**Calculated band gap, density and volume per atom of crystals that contain arsenic**

We calculated the band gap, density and volume per atom for 8 crystals that contain arsenic with PBE+D3(BJ) in GPAW, and the results are listed below. The mean atomic mass is worked out from the formula, not from the calculations.

```
crystal     structure  band gap (eV)  density (g/cm³)  mean atomic mass (u)  volume per atom (Å³)
B2SbAs3         P-6m2           0.00              4.9                    61                20.775
MgZnAsCl         P3m1           0.00              3.5                    50                23.993
GaIn2As2N        P3m1           0.00              5.7                    77                22.475
CrWAs2Cl2       P-6m2           0.00              7.4                    76                17.082
Sb4AsTe4Br         Cm           0.25              6.4                   115                30.127
Zn2AsBr            P2           0.43              5.3                    71                22.574
As2Se3           Pnma           0.58              5.5                    77                23.414
Bi3As5O12          P1           2.71              6.0                    60                16.502
```

Knowing the band gap of a crystal here does not tell you much about its density.